**Formation energy, mean nearest-neighbour distance and density of crystals that contain nickel**

For 10 crystals that contain nickel, the formation energy, mean nearest-neighbour distance and density were calculated with PBEsol, using GPAW. The results are gathered in the table below. Unlike the other columns, the mean atomic mass does not come from the calculations but from the formula of each crystal.

```
crystal     structure  formation energy (eV/atom)  mean nearest-neighbour distance (Å)  density (g/cm³)  mean atomic mass (u)
Ga4NiCu4Pd       P4mm                       -0.17                                 2.55             8.87                 69.82
NiCuPdSn         Pmm2                       -0.24                                 2.66            10.27                 86.84
Co2NiPdGe4         Pm                       -0.37                                 2.35             8.76                 71.69
Ni2PdRuGe4         Pm                       -0.38                                 2.40             8.99                 76.92
FeNiB            Fmmm                       -0.31                                 2.11             8.04                 41.78
Al5Ni            R-3c                       -0.09                                 2.70             3.63                 32.27
MnCoNiGe        F-43m                       -0.20                                 2.47             8.79                 61.30
Ni4Cu5Pt       P4/mmm                        0.06                                 2.44            10.90                 74.76
LaNi2Cu3         Cmmm                       -0.22                                 2.52             8.51                 74.49
TiNiSi2        Pmn2_1                       -0.63                                 2.40             5.30                 40.68
```

The density of Ni4Cu5Pt, 10.90 g/cm³, is the highest in the table, while that of Al5Ni, 3.63 g/cm³, is the lowest. Crystals with a higher mean atomic mass tend to have a higher density as well.

We should not read too much into this tendency. For LaNi2Cu3 the mean atomic mass is 74.49 u and for Ga4NiCu4Pd it is 69.82 u, so LaNi2Cu3 has the higher mean atomic mass. Its density, however, is lower, at 8.51 g/cm³ against 8.87 g/cm³. LaNi2Cu3 is less dense than Ga4NiCu4Pd even though its atoms are heavier. The explanation lies in the volume per atom, which is 14.5 Å³ for LaNi2Cu3 and 13.1 Å³ for Ga4NiCu4Pd. Density is the mean atomic mass divided by this volume, so the extra room more than offsets the extra mass. The 4 crystals that contain copper have a mean density of 9.64 g/cm³, while the others average 7.25 g/cm³.